For 7 crystals of space group C2/c that contain boron, the formation energy, lattice parameter c and mean nearest-neighbour distance were calculated with PET-OMat-S, using UPET 0.3.1. The table collects the results.

```
crystal,formation energy (eV/atom),c (Å),mean nearest-neighbour distance (Å)
Pt4B3,-0.09,9.39,2.1062
Na3BSe3,-0.80,8.84,2.4012
Na3BSeS2,-0.91,8.61,2.2840
Na3BS3,-0.97,8.44,2.2567
Ni4B3,-0.27,7.75,1.9766
Fe4B3,-0.31,7.62,1.9642
Co4B3,-0.27,7.60,1.9600
```

There is a tendency for the lattice parameter c to be larger in crystals whose mean nearest-neighbour distance is larger. Compare Na3BSeS2 with Pt4B3: a larger mean nearest-neighbour distance for Na3BSeS2 (2.2840 Å against 2.1062 Å) comes with a smaller lattice parameter c (8.61 Å against 9.39 Å). The lattice parameter c ranges from 7.60 Å for Co4B3 to 9.39 Å for Pt4B3.